Here we list transverse speed of sound and Young's modulus for 7 elemental crystals. The calculations used rVV10 and were run in VASP 6.6.1.

| crystal | structure | transverse speed of sound (km/s) | Young's modulus (GPa) |
|---|---|---|---|
| Ag | fcc | 1.64 | 73.30 |
| Sn | diamond | 1.87 | 47.01 |
| Pd | fcc | 1.89 | 111.07 |
| Ni | fcc | 3.20 | 233.63 |
| Al | fcc | 3.52 | 88.83 |
| Si | diamond | 5.27 | 151.97 |
| C | diamond | 12.16 | 1097.93 |

Sorting by transverse speed of sound roughly sorts by Young's modulus too. Crystals with a higher transverse speed of sound mostly have a higher Young's modulus. Compare Sn and Ag. Sn has the higher transverse speed of sound, 1.87 km/s against 1.64 km/s. But its Young's modulus is lower, 47.01 GPa against 73.30 GPa. Among these crystals, the Young's modulus of C is highest, at 1097.93 GPa. The Young's modulus of Sn is lowest, at 47.01 GPa.